Isotopically pure lattice thermal conductivity at 300 K and band gap in a set of crystals of space group Amm2 that contain arsenic

The table lists 10 crystals of space group Amm2 that contain arsenic with their isotopically pure lattice thermal conductivity at 300 K and band gap, calculated with PBEsol in the unnamed code.

| crystal | lattice thermal conductivity at 300 K, single isotopes (W/(m K)) | band gap (eV) |
|---|---|---|
| In4Sb3As | 9 | 0.000 |
| In4SbAs3 | 11 | 0.000 |
| Al2In2SbAs3 | 14 | 0.000 |
| Ga4Sb3As | 19 | 0.000 |
| AlGa2InAs4 | 19 | 0.320 |
| Ga4SbAs3 | 21 | 0.000 |
| Al3InAs4 | 23 | 1.113 |
| Al2Ga2SbAs3 | 24 | 0.308 |
| Ga3AlAs4 | 29 | 0.644 |
| Al4Sb3As | 30 | 0.450 |

The 7 crystals that contain antimony have a mean band gap of 0.108 eV, the others one of 0.692 eV. Comparing any two crystals, the one with the larger band gap usually has the higher isotopically pure lattice thermal conductivity at 300 K too. For Al3InAs4 and Al4Sb3As, the band gap is 1.113 eV and 0.450 eV, and the isotopically pure lattice thermal conductivity at 300 K is 23 W/(m K) and 30 W/(m K). Here the crystal with the larger band gap has the lower isotopically pure lattice thermal conductivity at 300 K, against the tendency. With PBEsol, calculated band gaps tend to fall below the measured values. Whether every crystal listed here can actually be made is not settled by these calculations, and some are purely hypothetical.